Listed below are the maximum shift of a host atom, outward shift of the neighbours and defect formation energy of 9 carbon vacancies in crystals that contain carbon, as obtained from calculations at the PET-OMat-S level with UPET.

```
crystal    crystal structure                                                                                defect  max. shift of a host atom (Å)  mean outward shift of neighbours (Å)  defect formation energy (eV)
BC2N                    Pmm2                                     C vacancy (next to 2 B and 2 C), cell of 31 atoms                           0.11                                  0.08                         4.785
Si5GeC4                   Cm                                             C vacancy (site 1 of 4), cell of 29 atoms                           0.23                                 -0.10                         3.085
TiTaC2                P4/mmm                                   C vacancy (next to 2 Ta and 4 Ti), cell of 31 atoms                           0.11                                  0.10                         0.553
ZrHfC2                P4/nmm                                   C vacancy (next to 1 Hf and 5 Zr), cell of 31 atoms                           0.09                                  0.07                         1.319
SiC3                     R3m  C vacancy (next to 4 C), −0.75% biaxial strain in the (0001) plane, cell of 27 atoms                           0.36                                  0.24                         4.421
Hf2Ti2C3N                R3m                                             C vacancy (site 3 of 3), cell of 31 atoms                           0.09                                  0.07                         1.428
Si4SnC5                   Cm                                             C vacancy (site 3 of 5), cell of 29 atoms                           0.08                                  0.06                         3.717
HfTiC2                  R-3m                                                           C vacancy, cell of 27 atoms                           0.14                                  0.10                         0.660
Ti2CN                   R-3m                                                           C vacancy, cell of 27 atoms                           0.10                                  0.10                         0.944
```

The highest defect formation energy in the table belongs to the C vacancy in BC2N, with 4.785 eV. At the other end of the range lies the C vacancy in TiTaC2, with 0.553 eV. No consistent tendency in the defect formation energy can be read from the outward shift of the neighbours for this set of crystals. Crystals that contain titanium, 4 in number, show a mean defect formation energy of 0.896 eV, while the others show 3.465 eV.